### Computed ionisation energy, electron affinity and minimum direct gap for a set of single layers

For 7 single layers, the ionisation energy, electron affinity and minimum direct gap were computed with PBE using Quantum ESPRESSO, and the results are collected in the following table. The geometries were taken from an earlier relaxation with PBEsol.

```json
[
  {"crystal": "NiRuCl6", "ionisation energy (eV)": 6.3, "electron affinity (eV)": 5.8, "minimum direct gap (eV)": 0.44},
  {"crystal": "PtSeS", "ionisation energy (eV)": 5.9, "electron affinity (eV)": 4.4, "minimum direct gap (eV)": 1.65},
  {"crystal": "Sc2GeTe4", "ionisation energy (eV)": 5.3, "electron affinity (eV)": 4.5, "minimum direct gap (eV)": 1.13},
  {"crystal": "Bi2Te2Se", "ionisation energy (eV)": 5.4, "electron affinity (eV)": 4.5, "minimum direct gap (eV)": 1.25},
  {"crystal": "CdI2", "ionisation energy (eV)": 6.3, "electron affinity (eV)": 3.7, "minimum direct gap (eV)": 2.73},
  {"crystal": "PtSnSe2S2", "ionisation energy (eV)": 5.9, "electron affinity (eV)": 4.7, "minimum direct gap (eV)": 1.56},
  {"crystal": "PbBi2Te4", "ionisation energy (eV)": 5.4, "electron affinity (eV)": 4.3, "minimum direct gap (eV)": 1.26}
]
```

The smallest minimum direct gap was calculated for NiRuCl6, 0.44 eV, whereas CdI2 reaches the largest minimum direct gap in the set, 2.73 eV. The minimum direct gaps roughly run against the electron affinities, with the smaller minimum direct gaps found mostly among the crystals of larger electron affinity. A counterexample is PtSnSe2S2, whose electron affinity (4.7 eV) is larger than that of Sc2GeTe4 (4.5 eV) but whose minimum direct gap (1.56 eV) is larger than the value for Sc2GeTe4 (1.13 eV).